Table of degree of spin polarisation near the Fermi level, maximum atomic spin moment and density of states near the Fermi level for crystals that contain chromium

Calculations with TPSS, performed in VASP, yield the degree of spin polarisation near the Fermi level, maximum atomic spin moment and density of states near the Fermi level of the 11 crystals that contain chromium listed below. The geometries on which these values rest were obtained by relaxation with PBE.

```
crystal    structure  degree of spin polarisation (%)  max. spin moment of an atom (μB)  DOS within 0.2 eV of the Fermi level (states/eV per atom)
CrBrCl        P4/nmm                            100.0                              3.84                                                       1.41
Cr2AsP        Pmn2_1                             36.1                              0.98                                                       0.87
Cr3Fe3Sn2      P-6m2                             26.3                              2.25                                                       0.65
Pr2VCrO6      P4/mmm                             95.8                              2.61                                                       0.63
Hf4Cr2CN       P-3m1                              3.9                              2.60                                                       0.62
Cr3Fe3Pb2      P-6m2                             21.6                              2.39                                                       0.52
CrCo2Si      Heusler                            100.0                              2.06                                                       0.51
Na2CrO2         Immm                             70.5                              3.15                                                       0.41
Hf2CrN3       I4/mmm                              9.4                              2.60                                                       0.35
CrCd2O4       I4/mmm                             94.7                              1.86                                                       0.32
Y2VCrO6       P4/mmm                             50.1                              2.60                                                       0.30
```

For the crystals in the table, the degree of spin polarisation near the Fermi level does not follow the maximum atomic spin moment in any evident way. A similar maximum atomic spin moment does not imply a similar degree of spin polarisation near the Fermi level. For Pr2VCrO6 and Hf2CrN3 the maximum atomic spin moment is 2.61 μB and 2.60 μB, while the degree of spin polarisation near the Fermi level is 95.8 % and 9.4 %. The mean degree of spin polarisation near the Fermi level is 77.8 % over the 4 crystals that contain oxygen and 42.5 % over the remaining ones. Whether each of these crystals can be synthesized is not decided by such calculations, and some are known only as computed structures.